# Computed density of states near the Fermi level and net spin moment per atom for films with (110) faces

The following table presents calculated values of the density of states near the Fermi level and net spin moment per atom for 9 films with (110) faces. The calculations were performed in FLEUR MaX-R8.1 with WC. Structural relaxation had been carried out beforehand with PBEsol, and the resulting structures were used without further change.

| crystal | crystal structure | film | DOS within 0.2 eV of the Fermi level (states/eV per atom) | net moment per atom (μB) |
|---|---|---|---|---|
| Al3Fe2Ni5(110) | – | 10 Å, Fe at the surface | 0.76 | 0.700 |
| CoPt(110) | – | 11 Å, Pt at the surface | 1.26 | 1.147 |
| FeCo(110) | CsCl type | 11.9 Å | 0.66 | 2.216 |
| Fe2NiPt(110) | Pmmm | 6.4 Å | 0.85 | 1.687 |
| FePt(110) | – | 8 Å, Fe at the surface | 1.11 | 1.681 |
| FeNi(110) | P4/mmm | 14.0 Å | 0.81 | 1.633 |
| VPtSi(110) | – | 8 Å, Si at the surface | 0.85 | 0.265 |
| Al2CoAg(110) | – | 8 Å, Al at the surface | 0.49 | 0.016 |
| NiAg(110) | – | 8 Å, Ag at the surface | 1.42 | 0.191 |

There is no evident relation in this table between the net spin moment per atom of a crystal and its density of states near the Fermi level. The highest density of states near the Fermi level in the table belongs to NiAg(110), at 1.42 states/eV per atom, while the lowest is that of Al2CoAg(110), at 0.49 states/eV per atom.